# Computed surface energy and mean nearest-neighbour distance of films with (010) faces

Below are the surface energy and mean nearest-neighbour distance of 14 films with (010) faces. These were computed, not measured. We used CHGNet 0.3.0 as run in the chgnet package.

```
crystal        crystal structure    film  surface energy (J/m²)  mean nearest-neighbour distance (Å)
HfO2(010)                 P2_1/c   5.2 Å                    1.9                                1.983
FeB(010)                    Pnma   7.4 Å                    1.7                                1.913
ZrO2(010)                 P2_1/c  10.5 Å                    1.6                                2.064
NiSi(010)                   Pnma  10.2 Å                    1.3                                2.271
TiNi(010)                 P2_1/m  11.9 Å                    1.3                                2.493
Si4GeC3(010)                  Cm   6.4 Å                    1.2                                1.914
HfTiO4(010)                   Pc  10.0 Å                    1.1                                1.899
Sr2ZnWO6(010)             P2_1/c   8.4 Å                    0.9                                2.001
LaBO3(010)                P2_1/m   7.7 Å                    0.8                                1.573
V2O5(010)                   Pmmn  17.5 Å                    0.5                                1.728
ZrTiO4(010)               P2_1/m   5.8 Å                    0.3                                1.875
GaIn3P4(010)                  Cm   8.1 Å                    0.2                                2.441
Ba3P4(010)                  Fdd2   9.2 Å                    0.2                                2.607
Ga2S3(010)                    Cc   6.4 Å                    0.2                                2.257
```

We looked for a link between surface energy and mean nearest-neighbour distance. The table showed none that was clear.